For 10 single layers, the table gives the band gap, electron affinity and ionisation energy as calculated with rSCAN in GPAW. Before these calculations, the crystal structures are relaxed with rev-vdW-DF2.

\begin{tabular}{lrrr}
\hline
crystal & band gap (eV) & electron affinity (eV) & ionisation energy (eV) \\
\hline
WTe2 & 1.225 & 3.63 & 4.86 \\
Ge6Sn2Se5S3 & 1.263 & 3.63 & 4.89 \\
WMoTe4 & 1.188 & 3.77 & 4.96 \\
MoTe2 & 1.165 & 3.90 & 5.06 \\
GeC & 2.313 & 2.76 & 5.07 \\
GeS & 1.981 & 3.33 & 5.31 \\
WSe2 & 1.729 & 3.60 & 5.33 \\
Ge2PBr & 1.425 & 4.32 & 5.74 \\
BN & 5.234 & 0.89 & 6.12 \\
PbI2 & 2.936 & 3.71 & 6.65 \\
\hline
\end{tabular}

Of all crystals listed, PbI2 shows the highest ionisation energy, at 6.65 eV, while WTe2 shows the lowest, at 4.86 eV. A higher ionisation energy largely goes together with a larger band gap, though not for every pair of crystals. Ge2PBr departs from this trend: its ionisation energy is higher than that of GeC (5.74 eV against 5.07 eV), yet its band gap is smaller (1.425 eV against 2.313 eV). MoTe2 and WTe2 form a further counterexample. Although MoTe2 has the higher ionisation energy (5.06 eV versus 4.86 eV), it has a smaller band gap, with 1.165 eV against 1.225 eV for WTe2.